Table of distance to the site's neighbours, density of states near the Fermi level and change in volume per atom for point defects in crystals that contain titanium

Below are 15 point defects in crystals that contain titanium. For each, the distance to the site's neighbours, density of states near the Fermi level and change in volume per atom are given. The values come from rVV10 calculations in the unnamed plane-wave code.

| crystal | crystal structure | defect | mean distance to neighbours (Å) | DOS within 0.4 eV of the Fermi level (states/eV per atom) | change in volume (%) |
|---|---|---|---|---|---|
| Ti2Te2C | I4/mmm | Sb-doped, cell of 25 atoms | 2.88 | 0.731 | −0.19 |
| TiTe2 | CdI2 type | Sb-doped, cell of 27 atoms | 2.99 | 0.545 | 3.34 |
| TiMoSe2S2 | P3m1 | As-doped, cell of 24 atoms | 2.58 | 0.428 | 0.25 |
| TiMoTe4 | P-6m2 | 11.1% V | 2.76 | 0.415 | −0.50 |
| TiPt2SnSe8 | P3m1 | Sb-doped, cell of 48 atoms | 2.80 | 0.338 | 0.16 |
| Ti4Te3Se3S2 | P3m1 | 6.25% Sb | 2.80 | 0.635 | 1.94 |
| Zr3TiTe7Se | P3m1 | I-doped, cell of 36 atoms | 3.03 | 0.500 | 0.75 |
| TiNbSe | P4/nmm | Br-doped, cell of 24 atoms | 2.77 | 0.668 | 0.66 |
| TiMo3Te2Se6 | Imm2 | As-doped, cell of 24 atoms | 2.56 | 0.634 | −0.30 |
| Zr2TiSe4S2 | P3m1 | Ta-doped, cell of 36 atoms | 2.64 | 0.370 | −1.32 |
| TiSe2 | CdI2 type | 25% Hf | 2.67 | 0.353 | 3.96 |
| TiVSn2Se8 | Cm | As-doped, cell of 24 atoms | 2.65 | 0.444 | 2.38 |
| ZrTiSe4 | P2/m | Bi-doped, cell of 24 atoms | 3.02 | 0.433 | 1.23 |
| TiS2 | CdI2 type | Hf-doped, cell of 27 atoms | 2.53 | 0.225 | 2.30 |
| TiVP2Te6 | C2 | 16.7% Se | 2.39 | 0.598 | 0.97 |

In this table the distance to the site's neighbours and the density of states near the Fermi level show no clear relation. For the 3 crystals that contain zirconium, the distance to the site's neighbours averages 2.90 Å. The remaining crystals average 2.70 Å. Same distance to the site's neighbours, nearly: 2.76 Å for TiMoTe4 with 11.1% V, 2.77 Å for Br-doped TiNbSe. The density of states near the Fermi level, however, is 0.415 states/eV per atom and 0.668 states/eV per atom.